**Calculated density and mean nearest-neighbour distance of crystals that contain carbon**

For 12 crystals that contain carbon, the density and mean nearest-neighbour distance were computed with rSCAN using VASP 6.6.1, and the results are collected in the following table. The mean atomic mass in the table is not a calculated result but follows from the chemical formula.

```
crystal   structure  mean atomic mass (u)  density (g/cm³)  mean nearest-neighbour distance (Å)
MgSc2C2       P-3m1                    28            3.440                                 2.35
MgSnSeC         R3m                    58            4.454                                 2.25
SiSnC2        P-4m2                    43            5.495                                 1.98
Ge3Sn2C7       P3m1                    45            5.785                                 1.81
WSi3C4         P3m1                    40            6.006                                 1.90
GeSn3C2          Cm                    75            6.385                                 2.28
Hf3Si5C8        P-4                    48            6.557                                 1.95
Nb3CN2         C2/m                    53            7.928                                 2.20
Ta2NbC3       P-3m1                    82           12.127                                 2.23
TiTa3C4       Pm-3m                    80           12.195                                 2.22
HfWCN          P3m1                    97           14.479                                 2.21
Ta2CN         P-3m1                    97           14.838                                 2.19
```

The densities range from 3.440 g/cm³ for MgSc2C2 to 14.838 g/cm³ for Ta2CN. The densities roughly follow the mean atomic masses, with the higher densities found mostly among the crystals of higher mean atomic mass. Compare MgSnSeC and WSi3C4: the mean atomic mass is higher for MgSnSeC (58 u against 40 u), whereas the density of MgSnSeC is lower (4.454 g/cm³ against 6.006 g/cm³). This does not follow the tendency. The volume per atom is 21.8 Å³ for MgSnSeC and 10.9 Å³ for WSi3C4. This difference accounts for the lower density of MgSnSeC, even though its atoms are heavier. For GeSn3C2 and Nb3CN2, the tendency is not followed either. GeSn3C2 is found to have the higher mean atomic mass of the two (75 u and 53 u, respectively), whereas the density calculated for GeSn3C2 (6.385 g/cm³) is lower than that calculated for Nb3CN2 (7.928 g/cm³). Although the atoms of GeSn3C2 are heavier, it is the less dense of the two, because they take up more room: 19.6 Å³ per atom against 11.1 Å³ for Nb3CN2. The 3 crystals that contain tantalum have a mean density of 13.053 g/cm³, against 6.725 g/cm³ for the rest.